## Table of mean nearest-neighbour distance and density of states near the Fermi level for films with (001) faces

We calculated the mean nearest-neighbour distance and density of states near the Fermi level of 7 films with (001) faces with optB86b-vdW. The calculations were run in VASP 6.6.1. The results are in the table.

| crystal | crystal structure | film | mean nearest-neighbour distance (Å) | DOS within 0.2 eV of the Fermi level (states/eV per atom) |
|---|---|---|---|---|
| CrB(001) | – | 9 Å, Cr at the surface | 1.9443 | 0.773 |
| Cr2WB3(001) | – | 9 Å, W at the surface | 1.9691 | 0.764 |
| NbCr2B3(001) | – | 9 Å, Nb at the surface | 1.9569 | 0.737 |
| WSi2(001) | I4/mmm | 11.7 Å | 2.5737 | 0.506 |
| Zn2Cd3(001) | – | 11 Å, Zn at the surface | 2.9473 | 0.455 |
| Cd(001) | – | 11 Å, Cd at the surface | 3.1350 | 0.409 |
| Cd3Ag2(001) | – | 11 Å, Ag at the surface | 2.9107 | 0.272 |

The density of states near the Fermi level and the mean nearest-neighbour distance tend to move in opposite directions. A crystal with a higher density of states near the Fermi level usually has a smaller mean nearest-neighbour distance. An exception is Cr2WB3(001). Its density of states near the Fermi level is higher than that of NbCr2B3(001), at 0.764 states/eV per atom against 0.737 states/eV per atom. Its mean nearest-neighbour distance is larger, though, at 1.9691 Å against 1.9569 Å. In the table, the mean nearest-neighbour distance ranges from 1.9443 Å for CrB(001) to 3.1350 Å for Cd(001). So Cd(001) has the largest mean nearest-neighbour distance and CrB(001) the smallest mean nearest-neighbour distance.